## Formation energy, Young's modulus and minimum optical phonon frequency of crystals that contain phosphorus

For 14 crystals that contain phosphorus, the formation energy, Young's modulus and minimum optical phonon frequency were calculated with PBEsol using the unnamed code, and the results are collected below.

| crystal | structure | formation energy (eV/atom) | Young's modulus (GPa) | min. optical phonon at Γ (cm⁻¹) |
|---|---|---|---|---|
| Al2In2BiP3 | Amm2 | -0.1759 | 76.43 | 32.75 |
| Cu2AgPSe4 | I-42m | -0.1192 | 56.86 | 17.15 |
| Al4SbAs2P | P3m1 | -0.3468 | 91.94 | 44.59 |
| Li2CuPS4 | I-4 | -0.7566 | 51.41 | 81.83 |
| TaNbMoP3 | P3m1 | -0.9491 | 333.19 | 145.16 |
| SbPO4 | Cmmm | -1.3798 | 189.09 | 83.74 |
| Al4As3P | Amm2 | -0.4672 | 104.34 | 70.67 |
| AlGa3Sb3P | Pmm2 | -0.1676 | 84.61 | 47.45 |
| Al4SbAsP2 | I-42m | -0.3896 | 99.23 | 99.69 |
| CsCd4P3 | R-3m | -0.1871 | 59.25 | 37.13 |
| HfRhP | half-Heusler | -1.0224 | 160.46 | 213.58 |
| SrHfP2 | R-3m | -1.2382 | 132.80 | 107.51 |
| Ba2Ag2AsP | P-6m2 | -0.7925 | 85.15 | 68.69 |
| Al2In4AsP5 | Pmm2 | -0.3069 | 90.04 | 46.65 |

- The formation energy mostly falls as the minimum optical phonon frequency rises.
- It does not hold for TaNbMoP3 and SbPO4. Here the crystal with the higher minimum optical phonon frequency, TaNbMoP3 (145.16 cm⁻¹ against 83.74 cm⁻¹), is also the one whose formation energy is higher (-0.9491 eV/atom against -1.3798 eV/atom).
- Al4SbAsP2 and Ba2Ag2AsP are a further exception. Al4SbAsP2 has the higher minimum optical phonon frequency (99.69 cm⁻¹ against 68.69 cm⁻¹), yet its formation energy is higher (-0.3896 eV/atom against -0.7925 eV/atom).
- The highest minimum optical phonon frequency belongs to HfRhP, and the lowest to Cu2AgPSe4.